We calculated the density of states near the Fermi level, mean nearest-neighbour distance, minimum optical phonon frequency and maximum zone-centre phonon frequency without LO shift of 6 crystals that contain palladium with PBE as implemented in CP2K 2026.2, and the table that follows reports the values obtained.

```json
[
  {"crystal": "Y2InPdSi4", "structure": "P4/mmm", "DOS within 0.2 eV of the Fermi level (states/eV per atom)": 0.46, "mean nearest-neighbour distance (Å)": 2.92, "min. optical phonon at Γ (cm⁻¹)": -81, "max. phonon at Γ, no LO shift (cm⁻¹)": 290.09},
  {"crystal": "LaPdBiSb", "structure": "P4/nmm", "DOS within 0.2 eV of the Fermi level (states/eV per atom)": 0.62, "mean nearest-neighbour distance (Å)": 3.04, "min. optical phonon at Γ (cm⁻¹)": 35, "max. phonon at Γ, no LO shift (cm⁻¹)": 160.68},
  {"crystal": "PdPtSi", "structure": "P-62m", "DOS within 0.2 eV of the Fermi level (states/eV per atom)": 0.19, "mean nearest-neighbour distance (Å)": 2.46, "min. optical phonon at Γ (cm⁻¹)": 50, "max. phonon at Γ, no LO shift (cm⁻¹)": 375.09},
  {"crystal": "Pd8PI", "structure": "P-4", "DOS within 0.2 eV of the Fermi level (states/eV per atom)": 0.49, "mean nearest-neighbour distance (Å)": 2.42, "min. optical phonon at Γ (cm⁻¹)": 51, "max. phonon at Γ, no LO shift (cm⁻¹)": 316.34},
  {"crystal": "Pd2TeSe", "structure": "P-6m2", "DOS within 0.2 eV of the Fermi level (states/eV per atom)": 0.57, "mean nearest-neighbour distance (Å)": 2.76, "min. optical phonon at Γ (cm⁻¹)": 78, "max. phonon at Γ, no LO shift (cm⁻¹)": 170.60},
  {"crystal": "Li2AlPd", "structure": "F-43m", "DOS within 0.2 eV of the Fermi level (states/eV per atom)": 0.37, "mean nearest-neighbour distance (Å)": 2.65, "min. optical phonon at Γ (cm⁻¹)": 194, "max. phonon at Γ, no LO shift (cm⁻¹)": 432.52}
]
```

At the upper end of the mean nearest-neighbour distance values stands LaPdBiSb with 3.04 Å, and at the lower end stands Pd8PI with 2.42 Å. The maximum zone-centre phonon frequency without LO shift and the mean nearest-neighbour distance broadly move in opposite directions, so that crystals whose maximum zone-centre phonon frequency without LO shift is higher usually have a smaller mean nearest-neighbour distance. An exception to the trend appears when Li2AlPd is compared with Pd8PI. The maximum zone-centre phonon frequency without LO shift of Li2AlPd, 432.52 cm⁻¹, is higher than that of Pd8PI, 316.34 cm⁻¹, and still its mean nearest-neighbour distance is larger, 2.65 Å against 2.42 Å. The phonon frequencies are listed in the table below, and any negative value in it is to be read as an imaginary frequency. An imaginary frequency indicates that the structure, as computed, is not stable in this form.